## Crystals that contain titanium: calculated density and mean nearest-neighbour distance

Listed are 9 crystals that contain titanium with their density and mean nearest-neighbour distance, as calculated by revPBE in SIESTA. The mean atomic mass is not a result of the calculations but follows from the formula.

| crystal | structure | density (g/cm³) | mean nearest-neighbour distance (Å) | mean atomic mass (u) |
|---|---|---|---|---|
| TiGeO4 | Cmmm | 4.8 | 1.945 | 30.75 |
| CaTiO3 | Pnma | 3.9 | 2.060 | 27.19 |
| SrTi2PbO6 | P4/mmm | 6.4 | 2.153 | 48.65 |
| HfTiPb2O6 | P4/mmm | 8.9 | 2.175 | 73.68 |
| Sr2ZrTiO6 | P4/mmm | 5.0 | 2.178 | 41.03 |
| Ba2TiPbO6 | Fm-3m | 6.9 | 2.217 | 62.57 |
| TiFe | CsCl type | 6.5 | 2.580 | 51.86 |
| TiCu | P4/nmm | 6.3 | 2.622 | 55.71 |
| Ti2ZnPt | P4mm | 9.2 | 2.721 | 89.05 |

A higher mean atomic mass mostly goes with a larger mean nearest-neighbour distance. The tendency does not hold for HfTiPb2O6 compared with TiFe. With mean atomic mass values of 73.68 u and 51.86 u, their mean nearest-neighbour distances are 2.175 Å and 2.580 Å, so the mean nearest-neighbour distance of HfTiPb2O6 is smaller.